**Crystals of space group R-3m that contain oxygen: mean nearest-neighbour distance and lattice parameter c**

Listed are 8 crystals of space group R-3m that contain oxygen with their mean nearest-neighbour distance and lattice parameter c, all computed at the PBE+D3(BJ) level in SIESTA 5.4.2.

```
crystal,mean nearest-neighbour distance (Å),c (Å)
Zn2Al3GaO8,1.940,14.343
Mg2Al3GaO8,1.944,14.359
MgZnO2,2.121,14.678
MgCdO2,2.201,15.718
InCuO2,1.940,17.546
InAgO2,2.127,19.164
AgBiO2,2.162,19.351
Ba2SO,2.918,20.887
```

Where the lattice parameter c is larger, the mean nearest-neighbour distance is mostly larger as well. InCuO2 is an exception: its lattice parameter c is larger than that of MgZnO2 (17.546 Å against 14.678 Å), yet its mean nearest-neighbour distance is smaller (1.940 Å against 2.121 Å). The lattice parameter c is largest for Ba2SO and smallest for Zn2Al3GaO8, at 20.887 Å and 14.343 Å.